Below are degree of spin polarisation near the Fermi level and maximum atomic spin moment of 9 crystals of three elements, calculated with r2SCAN using VASP 6.6.1.

| crystal | structure | degree of spin polarisation (%) | max. spin moment of an atom (μB) |
|---|---|---|---|
| ZnCuO2 | I-42d | 93 | 0.6 |
| ZnCuO2 | I4_1/amd | 98 | 0.6 |
| BaCo2As2 | I4/mmm | 31 | 0.7 |
| TiCoGe | P-62m | 11 | 0.7 |
| TiSiN | I4_1md | 29 | 0.7 |
| ZnCo3C | Pm-3m | 53 | 1.6 |
| Mn2FeSi | Heusler | 33 | 3.0 |
| MnGaNi2 | Heusler | 50 | 3.7 |
| MnPtO2 | R-3m | 73 | 3.8 |

The degree of spin polarisation near the Fermi level ranges from 11 % for TiCoGe to 98 % for ZnCuO2 (I4_1/amd). Sorting by the maximum atomic spin moment does not sort the degree of spin polarisation near the Fermi level in any clear way. For the 3 entries that contain oxygen, the degree of spin polarisation near the Fermi level averages 88 %. The remaining ones average 34 %.